# Densities of states near the Fermi level across crystals of three elements

We calculated the densities of states near the Fermi level of 9 crystals of three elements with PBE, using FLEUR MaX-R8.1, and collected the results in the table below. All structures had been relaxed with PBEsol before these calculations. The mean atomic mass comes straight from the formula, not from the calculations.

| crystal | structure | mean atomic mass (u) | DOS within 0.2 eV of the Fermi level (states/eV per atom) |
|---|---|---|---|
| Si3Ge2C | Imm2 | 40.3 | 0.08 |
| Al2AsN | P-4m2 | 35.7 | 0.25 |
| ZnPd5Se | P4/mmm | 96.6 | 0.25 |
| Zr3HfN4 | Pm-3m | 63.5 | 0.33 |
| Zr2CN | P-3m1 | 52.1 | 0.33 |
| TiWC2 | P-6m2 | 63.9 | 0.50 |
| Pt4GeSn | P-6m2 | 161.9 | 0.52 |
| AlNiCu | P3m1 | 49.7 | 0.54 |
| ZrVN2 | Imm2 | 42.5 | 0.54 |

In this set, the density of states near the Fermi level and the mean atomic mass seem to vary independently of each other.